Here we give the ionisation energy and minimum direct gap for 18 films with (11-20) faces. These are calculated values, obtained with AM05 in SIESTA. The atomic positions and cell shapes had already been relaxed with PBE, not with the method used for these calculations.

```
crystal            crystal structure             film  ionisation energy (eV)  minimum direct gap (eV)
CsMgCl3(11-20)              P6_3/mmc           14.9 Å                     6.6                    5.043
Si2GeSn(11-20)                  P3m1  4.1 Å, H-capped                     5.3                    2.771
CdZnS2(11-20)                   P3m1            6.0 Å                     6.1                    2.478
Mg4CdSe5(11-20)                  R3m            8.5 Å                     5.9                    2.422
AlH3(11-20)                     R-3c            6.7 Å                     6.2                    2.310
Al2GaP3(11-20)                  P3m1            3.9 Å                     5.7                    2.230
MgCdSe2(11-20)                  P3m1            8.6 Å                     6.1                    2.224
Ga3SbAs2(11-20)                 P3m1            4.2 Å                     5.0                    1.693
Si(11-20)                        R-3  7.1 Å, H-capped                     4.8                    1.585
Al2InSb3(11-20)                 P3m1            4.5 Å                     4.9                    1.466
Li3LaSeC(11-20)                 P3m1           10.1 Å                     2.6                    1.380
Al2GaInN4(11-20)                P3m1            8.1 Å                     5.3                    1.317
Ga5SbAs4(11-20)                  R3m            8.3 Å                     4.7                    1.149
Al2Ga3Sb5(11-20)                 R3m            8.8 Å                     4.5                    1.081
Al2BiAs(11-20)                  P3m1           10.7 Å                     4.4                    0.960
In3As2P(11-20)                  P3m1            6.5 Å                     4.9                    0.903
Ga2BiP(11-20)                    R3m            8.4 Å                     4.3                    0.827
Ga2InSbAs2(11-20)               P3m1           10.7 Å                     4.7                    0.755
```

In this set, a higher ionisation energy generally comes with a larger minimum direct gap, although the relation is not strict. The rule does not hold for every pair. Although In3As2P(11-20) has the higher ionisation energy (4.9 eV, compared with 2.6 eV for Li3LaSeC(11-20)), its minimum direct gap of 0.903 eV is smaller than the 1.380 eV of Li3LaSeC(11-20). The tendency fails for MgCdSe2(11-20) and Si2GeSn(11-20) as well. Although MgCdSe2(11-20) is the one with the higher ionisation energy, at 6.1 eV versus 5.3 eV, its minimum direct gap of 2.224 eV is smaller than the 2.771 eV of Si2GeSn(11-20). The minimum direct gap ranges from 0.755 eV for Ga2InSbAs2(11-20) to 5.043 eV for CsMgCl3(11-20).